This table contains 10 crystals of three elements. Their density of states near the Fermi level, minimum optical phonon frequency, Fermi velocity and band gap were computed with WC in GPAW.

| crystal | DOS within 0.2 eV of the Fermi level (states/eV per atom) | min. optical phonon at Γ (cm⁻¹) | mean Fermi velocity (×10⁵ m/s) | band gap (eV) |
|---|---|---|---|---|
| TaPtSi (half-Heusler) | 1.16 | 170.8 | 2.689 | 0.00 |
| TaNiSi (half-Heusler) | 0.73 | 238.2 | 3.798 | 0.00 |
| LaAlGa (P-6m2) | 0.64 | 73.4 | 4.107 | 0.00 |
| LiSc2Rh (Heusler) | 0.63 | 150.9 | 3.993 | 0.00 |
| BaAlGe (P-6m2) | 0.55 | 53.7 | 4.501 | 0.00 |
| LiInAg2 (Heusler) | 0.27 | 92.4 | 12.599 | 0.00 |
| LiAl2Ni (Heusler) | 0.25 | 216.9 | 9.333 | 0.00 |
| LiAl2Pt (Heusler) | 0.24 | 192.1 | 10.038 | 0.00 |
| LiAl2Pd (Heusler) | 0.23 | 194.1 | 10.711 | 0.00 |
| LiAl2Cu (Heusler) | 0.22 | 181.8 | 8.894 | 0.00 |

In the present data, the minimum optical phonon frequency and the density of states near the Fermi level are not related in any evident way. In the series LiAl2Ni 216.9 cm⁻¹, LiAl2Pd 194.1 cm⁻¹, LiAl2Pt 192.1 cm⁻¹, one element is replaced by the next one down its group, and the minimum optical phonon frequency falls at each step. Among the crystals listed, TaNiSi has the highest minimum optical phonon frequency, at 238.2 cm⁻¹, and BaAlGe the lowest, at 53.7 cm⁻¹.